Computed mean nearest-neighbour distance and surface energy for a set of films that contain phosphorus

The table contains 16 films that contain phosphorus. For each crystal it shows the mean nearest-neighbour distance and surface energy, calculated with PET-MAD-S 1.6 in UPET.

| crystal | crystal structure | film | mean nearest-neighbour distance (Å) | surface energy (J/m²) |
|---|---|---|---|---|
| InSb2P3(11-20) | P-6m2 | 4.6 Å | 2.5893 | 0.3 |
| InBP2(11-20) | R3m | 5.5 Å | 2.0708 | 0.3 |
| TlAuP2(11-20) | R3m | 4.0 Å | 2.3830 | 0.4 |
| AlPO4(001) | P2_1 | 4.5 Å | 1.5644 | 0.5 |
| AlGaAsP(010) | Pmc2_1 | 13.6 Å | 2.3776 | 0.7 |
| In5As3P2(11-20) | R3m | 6.5 Å | 2.5734 | 0.7 |
| MgGeP2(010) | Pna2_1 | 16.3 Å | 2.3537 | 0.7 |
| Al5SbAs3P(11-20) | R3m | 6.0 Å | 2.4280 | 0.8 |
| Al3AsP2(11-20) | P3m1 | 9.8 Å | 2.3568 | 0.9 |
| Al2B3P5(010) | Cm | 6.8 Å | 2.0164 | 1.1 |
| MoP2(010) | Cmc2_1 | 5.6 Å | 2.2938 | 1.3 |
| WP2(100) | C2/m | 3.7 Å | 2.4114 | 1.5 |
| TaNbAsP(010) | Imm2 | 3.4 Å | 2.4526 | 1.9 |
| NbP2(100) | C2/m | 3.9 Å | 2.3393 | 2.1 |
| WP(100) | Pnma | 5.7 Å | 2.4343 | 2.4 |
| MoP(11-20) | WC type | 8.1 Å | 2.4036 | 2.6 |

Knowing the surface energy of a crystal in this table does not tell us much about its mean nearest-neighbour distance.